In the table that follows, 11 crystals that contain carbon are listed together with their density and volume per atom, as calculated with LDA in SIESTA 5.4.2. The mean atomic mass given in the table is not a result of the calculations but follows directly from the formula. Not all of the crystals considered here are necessarily accessible in practice. Calculations of this kind do not decide that question, and some of the crystals exist only on paper.

| crystal | structure | mean atomic mass (u) | density (g/cm³) | volume per atom (Å³) |
|---|---|---|---|---|
| Ti2V2CN | I-4m2 | 37.27 | 5.373 | 11.52 |
| TaNbSiC | R3m | 78.49 | 9.550 | 13.65 |
| Ti2C | Fd-3m | 35.91 | 4.676 | 12.75 |
| V2C | Fd-3m | 37.96 | 5.962 | 10.57 |
| HfSiC2 | P-4m2 | 57.65 | 7.508 | 12.75 |
| NiP4C3 | I-42m | 27.33 | 4.079 | 11.13 |
| SrZrC2I2 | Cm | 76.11 | 5.462 | 23.14 |
| Si3GeC2 | Cmc2_1 | 30.15 | 3.853 | 12.99 |
| Hf2InC | P6_3/mmc | 120.95 | 11.993 | 16.75 |
| Si7C | R3m | 26.08 | 2.487 | 17.41 |
| Zr2CN | Pmmn | 52.12 | 7.128 | 12.14 |

Of all entries, the density of Hf2InC is the highest, with 11.993 g/cm³. The density of Si7C is the lowest, with 2.487 g/cm³. As a rule, though not without exceptions, the crystals with the higher mean atomic masses are also those with the higher densities. The tendency does not hold for SrZrC2I2 and Zr2CN. Here SrZrC2I2 has the higher mean atomic mass (76.11 u, against 52.12 u for Zr2CN), but its density, 5.462 g/cm³, is lower than the 7.128 g/cm³ found for Zr2CN. The lower density of SrZrC2I2, whose atoms are the heavier, is explained by the volume per atom. For SrZrC2I2 it amounts to 23.14 Å³, whereas for Zr2CN it is 12.14 Å³.